Point defects in crystals that contain sulfur: calculated distance to the site's neighbours and change in volume per atom

We compute the distance to the site's neighbours and change in volume per atom of 7 point defects in crystals that contain sulfur with PET-OMat-S+D3(BJ), using UPET, and collect the results in the table below.

| crystal | crystal structure | defect | mean distance to neighbours (Å) | change in volume (%) |
|---|---|---|---|---|
| WS2 | P6_3/mmc | 25% Br, +2.4% biaxial strain in the (0001) plane | 2.6984 | 2.672 |
| AlAgS2 | P3m1 | 25% P | 2.5709 | -0.633 |
| CsMo3S3 | P6_3/m | Ru-doped, cell of 28 atoms | 2.5977 | -0.338 |
| FePS | P2_1/c | Ru-doped, cell of 36 atoms | 2.2999 | 1.388 |
| W3MoSe4S4 | P-6m2 | 25% P | 2.4282 | -1.937 |
| ZnCdSeS | Pmm2 | N-doped, cell of 32 atoms | 2.0660 | -2.690 |
| MgZnCdS3 | P3m1 | Te-doped, cell of 24 atoms | 2.7742 | 3.520 |

The change in volume per atom and the distance to the site's neighbours follow a common trend: where the change in volume per atom is larger, the distance to the site's neighbours is usually larger too. One exception is Ru-doped FePS: its change in volume per atom is larger than that of AlAgS2 with 25% P (1.388 % against -0.633 %), yet its distance to the site's neighbours is smaller (2.2999 Å against 2.5709 Å).